**Crystals of space group Cmcm that contain silicon, density of states near the Fermi level, lattice parameter a and density**

The table below lists 9 crystals of space group Cmcm that contain silicon with their density of states near the Fermi level, lattice parameter a and density. All values were calculated with optB88-vdW in CP2K 2026.2.

\begin{tabular}{lrrr}
\hline
crystal & DOS within 0.2 eV of the Fermi level (states/eV per atom) & a (Å) & density (g/cm³) \\
\hline
AuPdSi2 & 0.39 & 3.7472 & 8.938 \\
LiPdSi2 & 0.41 & 3.7898 & 4.227 \\
AgPdSi2 & 0.40 & 3.8135 & 6.628 \\
HgPdSi2 & 0.44 & 4.1303 & 8.152 \\
YSi & 0.52 & 4.2759 & 4.478 \\
NaPdSi2 & 0.44 & 4.3030 & 4.131 \\
CaSi & 0.42 & 4.5255 & 2.412 \\
SrSi & 0.35 & 4.8019 & 3.509 \\
BaSi & 0.34 & 5.0451 & 4.352 \\
\hline
\end{tabular}

BaSi has the largest lattice parameter a of all entries (5.0451 Å), while AuPdSi2 has the smallest (3.7472 Å). On the whole, a larger lattice parameter a tends to come with a lower density. This does not hold for HgPdSi2 and LiPdSi2. The lattice parameter a of HgPdSi2 is larger (4.1303 Å against 3.7898 Å), but its density of 8.152 g/cm³ is higher than the 4.227 g/cm³ of LiPdSi2. Each step down the group in CaSi 4.5255 Å, SrSi 4.8019 Å, BaSi 5.0451 Å gives a larger value of the lattice parameter a. A similar lattice parameter a does not guarantee a similar density. AuPdSi2 and LiPdSi2 have 3.7472 Å and 3.7898 Å, but 8.938 g/cm³ and 4.227 g/cm³.